## Calculated bulk modulus, volume per atom and band gap for crystals that contain hydrogen

Below are the calculated bulk modulus, volume per atom and band gap of 9 crystals that contain hydrogen. The calculations used PBEsol+D3 as implemented in SIESTA 5.4.2. The mean atomic mass depends only on the formula of a crystal and is therefore not part of the calculated results.

```
crystal  structure  mean atomic mass (u)  bulk modulus (GPa)  volume per atom (Å³)  band gap (eV)
K3NaH4       Pm-3m                 18.04                  16                 19.81          2.012
Ca4H3F5      P-43m                 21.53                  69                 13.01          4.753
KNaH2       P4/mmm                 16.03                  18                 17.94          2.302
Mg3H4O5      P-3m1                 13.08                  82                  7.92          4.268
Rb4HCl3     P4/mmm                 56.15                  16                 33.69          3.240
KNa3H4       Pm-3m                 14.01                  19                 15.83          2.759
Ca4H7F       P-43m                 15.53                  50                 12.69          0.793
NaH      rock salt                 12.00                  23                 13.26          3.696
KH       rock salt                 20.05                  14                 21.58          3.239
```

As a rule, though not without exceptions, the bulk modulus is lower for crystals whose volume per atom is larger. The comparison of Ca4H3F5 with Ca4H7F runs against the tendency: the volume per atom of Ca4H3F5 is larger (13.01 Å³ against 12.69 Å³), whereas its bulk modulus is higher (69 GPa against 50 GPa). The 4 crystals that contain potassium have a mean bulk modulus of 17 GPa, compared with 48 GPa for the others.